Band gap and ionisation energy of films that contain antimony

Using the unnamed code with HSE06, we computed the band gap and ionisation energy of 12 films that contain antimony. The table gives the values. All calculations started from structures that had been relaxed with PBEsol.

```
crystal             crystal structure    film  band gap (eV)  ionisation energy (eV)
Al2Ga3InSb6(10-10)               P31m  19.7 Å          1.208                    4.93
ScGe2SbTe5(010)                    Cm  11.9 Å          1.168                    4.94
AlInSbAs(11-20)                  P3m1   6.5 Å          1.242                    5.46
HfTiCo2Sb2(11-20)                 R3m   8.4 Å          0.755                    4.49
AlGaInSb3(100)                   Imm2  11.1 Å          1.068                    4.93
GaSb(11-20)                  wurtzite  10.8 Å          1.359                    5.03
AlIn2Sb2As(100)                  Imm2   8.8 Å          1.390                    5.08
AlIn4Sb2P3(010)                    Cm   8.5 Å          1.682                    5.41
Ga3InSb2AsP(010)                   Cm  10.5 Å          1.240                    5.16
Al2SbP(11-20)                     R3m  14.4 Å          0.859                    5.20
Al2GaSb3(11-20)                  P3m1   4.3 Å          1.880                    5.41
AlGa2SbAs2(11-20)                P3m1   8.2 Å          1.393                    5.29
```

Crystals with a higher ionisation energy mostly had a larger band gap as well, though not in every case. AlInSbAs(11-20) and AlGa2SbAs2(11-20) went against the tendency. The ionisation energy was higher for AlInSbAs(11-20) (5.46 eV) than for AlGa2SbAs2(11-20) (5.29 eV), while the band gap of AlInSbAs(11-20) (1.242 eV) was smaller than that of AlGa2SbAs2(11-20) (1.393 eV). We split the table into the 8 crystals that contain aluminium and the rest. Their mean ionisation energies were 5.21 eV and 4.91 eV.